For each of 9 crystals with the rock-salt structure, we calculated the volume per atom, minimum direct gap and density with MS2, using GPAW, and the results are collected in the table below.

| crystal | volume per atom (Å³) | minimum direct gap (eV) | density (g/cm³) |
|---|---|---|---|
| ZnO | 9.74 | 2.369 | 6.937 |
| CaO | 13.90 | 4.430 | 3.350 |
| LiCl | 16.44 | 7.342 | 2.140 |
| KH | 22.29 | 3.974 | 1.494 |
| CaTe | 32.38 | 3.001 | 4.300 |
| TlCl | 32.64 | 2.402 | 6.101 |
| RbCl | 36.01 | 5.599 | 2.788 |
| RbBr | 41.67 | 4.958 | 3.295 |
| RbI | 51.08 | 4.529 | 3.452 |

Crystals with a larger minimum direct gap tend to have a lower density, although the trend is not strict. Not every pair follows this pattern. Compare RbBr and KH: RbBr has the larger minimum direct gap, 4.958 eV to 3.974 eV, and still its density, 3.295 g/cm³, is higher than the 1.494 g/cm³ of KH. In the series RbCl 2.788 g/cm³, RbBr 3.295 g/cm³, RbI 3.452 g/cm³, only one element changes, moving down its group of the periodic table, and the density increases each time. At one end of the range is ZnO, whose density is highest in the table at 6.937 g/cm³, and at the other end is KH, whose density is lowest, at 1.494 g/cm³.